**Calculated maximum atomic spin moment and gap between filled and empty levels for point defects in crystals that contain vanadium**

For 6 point defects in crystals that contain vanadium, the maximum atomic spin moment and gap between filled and empty levels given here were computed with PBE, using SIESTA.

| crystal | crystal structure | defect | max. spin moment of an atom (μB) | gap between filled and empty levels (eV) |
|---|---|---|---|---|
| V2MoO8 | – | Ti-doped, sheet, cell of 33 atoms | 0.382 | 0.1 |
| VCu3S4 | P-43m | Mo-doped, cell of 32 atoms | 0.446 | 0.0 |
| Mg2VBiO6 | Pnma | V vacancy, cell of 39 atoms | 0.498 | 0.5 |
| Sr2ScVO6 | I4/m | O vacancy (6-fold site), cell of 29 atoms | 0.820 | 0.0 |
| VO | R-3m | Mo-doped, cell of 32 atoms | 2.208 | 0.0 |
| Mg2VBr6 | P-31m | 16.7% Se | 2.233 | 0.2 |

Within this table there is no discernible connection between the gap between filled and empty levels and the maximum atomic spin moment.